# Effective electron mass and band gap for a set of crystals of space group P4/mmm

The effective electron mass and band gap were calculated for 11 crystals of space group P4/mmm. The method is PBEsol. The program is VASP 6.6.1.

```
crystal,electron mass (mₑ),band gap (eV)
RbNaMg2F6,0.52,6.5
CsKF2,0.47,5.0
BaCdF4,0.49,3.9
K4HF3,0.64,3.6
MgHfAl2O6,0.35,2.1
Ba4Zr3TiO12,0.70,1.8
KScSn2O6,0.23,1.5
K3BaSe2Br,0.34,1.0
Ca2ZrPbO6,0.24,0.9
BaHf2PbS6,0.24,0.6
BaZr2PbS6,0.23,0.4
```

The effective electron mass and the band gap tend to rise together. A larger effective electron mass mostly goes with a larger band gap. Ba4Zr3TiO12 is an exception. Its effective electron mass is larger than that of CsKF2 (0.70 mₑ against 0.47 mₑ). But its band gap is smaller: 1.8 eV against 5.0 eV. Ca2ZrPbO6 and KScSn2O6 are another exception. Ca2ZrPbO6 has the larger effective electron mass (0.24 mₑ against 0.23 mₑ), but its band gap is smaller: 0.9 eV against 1.5 eV. Some of these crystals exist only on paper. Calculations of this kind do not show which ones can be made.